Here we summarize SevenNet-l3i5 calculations in SevenNet 0.13.0 of the surface energy and mean nearest-neighbour distance for 10 films with (11-20) faces.

| crystal | crystal structure | film | surface energy (J/m²) | mean nearest-neighbour distance (Å) |
|---|---|---|---|---|
| AlGaBi2(11-20) | P3m1 | 6.7 Å | 0.260 | 2.7200 |
| In2SbAs(11-20) | P3m1 | 9.1 Å | 0.293 | 2.7277 |
| Mg2Zn3TeSe4(11-20) | R3m | 8.2 Å | 0.303 | 2.4938 |
| ZnSiAsP(11-20) | R3m | 7.8 Å | 0.360 | 2.3455 |
| GaP(11-20) | wurtzite | 5.8 Å | 0.670 | 2.3436 |
| NiBi(11-20) | NiAs type | 8.2 Å | 0.707 | 2.6303 |
| TaSiC2(11-20) | R3m | 9.6 Å | 1.756 | 1.9174 |
| CoCuPt(11-20) | P3m1 | 6.6 Å | 1.767 | 2.4199 |
| TiSiN2(11-20) | R-3m | 8.3 Å | 2.174 | 1.9290 |
| ZrB2(11-20) | P6/mmm | 9.4 Å | 2.424 | 2.0200 |

As a rule, the surface energy is lower where the mean nearest-neighbour distance is larger, with some exceptions. One exception is NiBi(11-20), with a mean nearest-neighbour distance of 2.6303 Å and a surface energy of 0.707 J/m², compared with ZnSiAsP(11-20), with a mean nearest-neighbour distance of 2.3455 Å and a surface energy of 0.360 J/m². Its mean nearest-neighbour distance is larger, but its surface energy is higher. CoCuPt(11-20) and GaP(11-20) also go against the tendency. The mean nearest-neighbour distance of CoCuPt(11-20) is larger (2.4199 Å against 2.3436 Å), but its surface energy (1.767 J/m²) is higher than that of GaP(11-20) (0.670 J/m²). The mean nearest-neighbour distance spans from 1.9174 Å for TaSiC2(11-20) to 2.7277 Å for In2SbAs(11-20).